This table covers work function and density of states near the Fermi level for 10 films that contain silicon. The numbers come from calculations. They were run in GPAW 26.7.0 with LDA. The crystal structures were relaxed beforehand with PBE.

| crystal | crystal structure | film | work function (eV) | DOS within 0.2 eV of the Fermi level (states/eV per atom) |
|---|---|---|---|---|
| ScNbSi4(010) | Amm2 | 7.3 Å | 4.7 | 0.66 |
| W2MoSi6(001) | Immm | 14.5 Å | 5.2 | 0.44 |
| Si3GeSn2C4(11-20) | P3m1 | 6.9 Å | 4.6 | 0.20 |
| TiPtSiGe(100) | Pmn2_1 | 5.5 Å | 4.6 | 0.84 |
| Na6SiTe(11-20) | P-6m2 | 13.3 Å | 3.0 | 0.32 |
| CoCuSi2(010) | Pmn2_1 | 15.6 Å | 4.8 | 0.43 |
| HfTiSi2(010) | Pmc2_1 | 15.4 Å | 4.2 | 0.63 |
| Ni2SiGe(010) | – | 12 Å, Ge at the surface | 4.7 | 0.51 |
| TiSi(010) | Cmmm | 8.4 Å | 3.9 | 0.87 |
| WSi2(001) | I4/mmm | 7.9 Å | 4.6 | 0.60 |

There is no clear trend between the density of states near the Fermi level and the work function. High and low values are mixed. Among these crystals, TiSi(010) has the highest density of states near the Fermi level. Si3GeSn2C4(11-20) has the lowest one. Consider the crystals that contain titanium. There are 3 of them. On average their density of states near the Fermi level is 0.78 states/eV per atom, against 0.45 states/eV per atom for the others.